### Survey of volume per atom, density and band gap in crystals that contain indium

For 14 crystals that contain indium, the volume per atom, density and band gap were calculated with LDA in VASP. The results follow.

```json
[
  {"crystal": "Al2In2As3N (R3m)", "volume per atom (Å³)": 21.662, "density (g/cm³)": 5.01, "band gap (eV)": 0.0},
  {"crystal": "In3AgAs2Te2 (P-4m2)", "volume per atom (Å³)": 29.715, "density (g/cm³)": 5.99, "band gap (eV)": 0.0},
  {"crystal": "In5SbAs2P2 (Imm2)", "volume per atom (Å³)": 27.521, "density (g/cm³)": 5.48, "band gap (eV)": 0.0},
  {"crystal": "In6Sb2As3P (Pmm2)", "volume per atom (Å³)": 29.037, "density (g/cm³)": 5.66, "band gap (eV)": 0.0},
  {"crystal": "GaInAs2 (P3m1)", "volume per atom (Å³)": 24.760, "density (g/cm³)": 5.61, "band gap (eV)": 0.0},
  {"crystal": "Al2GaInSe6 (R3)", "volume per atom (Å³)": 21.295, "density (g/cm³)": 5.55, "band gap (eV)": 0.2},
  {"crystal": "In4AsP3 (P-43m)", "volume per atom (Å³)": 25.437, "density (g/cm³)": 5.12, "band gap (eV)": 0.3},
  {"crystal": "Al2InBP4 (R3m)", "volume per atom (Å³)": 19.042, "density (g/cm³)": 3.31, "band gap (eV)": 0.3},
  {"crystal": "Ga4In4Se7S (P3m1)", "volume per atom (Å³)": 25.155, "density (g/cm³)": 5.46, "band gap (eV)": 0.4},
  {"crystal": "AlGa2In2N5 (R3m)", "volume per atom (Å³)": 10.203, "density (g/cm³)": 7.59, "band gap (eV)": 0.9},
  {"crystal": "Al2In3BN6 (Cm)", "volume per atom (Å³)": 11.745, "density (g/cm³)": 5.81, "band gap (eV)": 1.0},
  {"crystal": "Ga4InP5 (R3m)", "volume per atom (Å³)": 20.642, "density (g/cm³)": 4.41, "band gap (eV)": 1.1},
  {"crystal": "InAlN2 (Pmn2_1)", "volume per atom (Å³)": 12.464, "density (g/cm³)": 5.66, "band gap (eV)": 1.2},
  {"crystal": "ScInN2 (Cm)", "volume per atom (Å³)": 14.348, "density (g/cm³)": 5.43, "band gap (eV)": 1.5}
]
```

At the two ends of the range in density stand AlGa2In2N5, with 7.59 g/cm³, and Al2InBP4, with 3.31 g/cm³. Knowing the band gap of a crystal in this table says little about its density. Some of these crystals exist only on paper. Calculations of this kind do not show which of them can be made.